This screening covers 9 crystals of space group P4/nmm that contain tin. For each crystal, the Young's modulus and lattice parameter a were computed at the PET-OMat-S level using UPET.

```
crystal     Young's modulus (GPa)  a (Å)
Ag2AuPdSn2                     41  4.068
CoAg2Sn                        68  4.150
ZrCuSn2                       110  4.172
ScHfSn                         87  4.233
YTiSn                          89  4.274
TiMnCo4Sn2                    210  4.276
TiVCo4Sn2                     208  4.283
NiAg2Sn                        50  4.329
LaZn2SnAs                      21  4.818
```

Of all crystals listed, TiMnCo4Sn2 has the highest Young's modulus (210 GPa). LaZn2SnAs has the lowest Young's modulus (21 GPa). Within this set, the lattice parameter a does not follow the Young's modulus in any evident way. The 3 crystals that contain titanium have a mean Young's modulus of 169 GPa. For the others, the mean is 63 GPa.